For 9 tin vacancies, the table gives the outward shift of the neighbours, defect formation energy and maximum shift of a host atom as calculated with PET-MAD-S 1.6 in UPET.

| crystal | crystal structure | defect | mean outward shift of neighbours (Å) | defect formation energy (eV) | max. shift of a host atom (Å) |
|---|---|---|---|---|---|
| AuSnAs | C2 | Sn vacancy, cell of 35 atoms | −0.44 | 1.622 | 1.37 |
| Si7Sn | Pm | Sn vacancy, −1% biaxial strain in the (001) plane, cell of 31 atoms | −0.37 | 2.591 | 0.64 |
| GeSn | P3m1 | Sn vacancy (site 2 of 4), cell of 31 atoms | −0.41 | 2.653 | 0.48 |
| GeSn2Te2Se | P3m1 | Sn vacancy (next to 6 Te), cell of 23 atoms | −0.01 | 0.550 | 0.42 |
| GeSnSeS | R3m | Sn vacancy, cell of 27 atoms | 0.15 | 0.547 | 0.28 |
| SnP | rock salt | Sn vacancy, cell of 31 atoms | 0.14 | 1.556 | 0.14 |
| Si2Ge5Sn | P3m1 | Sn vacancy, cell of 31 atoms | −0.45 | 1.922 | 0.51 |
| AuSn2 | fluorite | Sn vacancy, cell of 23 atoms | 0.04 | 0.365 | 0.17 |
| CuAg11Sn4 | Fmm2 | Sn vacancy (site 1 of 2), cell of 31 atoms | −0.06 | 1.019 | 0.12 |

- The maximum shift of a host atom ranges from 0.12 Å for the Sn vacancy in CuAg11Sn4 to 1.37 Å for the Sn vacancy in AuSnAs.
- The maximum shift of a host atom tends to fall as the outward shift of the neighbours rises.
- Compare the Sn vacancy in GeSnSeS with the Sn vacancy in CuAg11Sn4: the outward shift of the neighbours is 0.15 Å and −0.06 Å, so the Sn vacancy in GeSnSeS has the larger outward shift of the neighbours. The maximum shift of a host atom of the Sn vacancy in GeSnSeS (0.28 Å) is nevertheless larger than that of the Sn vacancy in CuAg11Sn4 (0.12 Å).

All defects are taken as neutral. Their energies are given for exchange of atoms with the pure elements.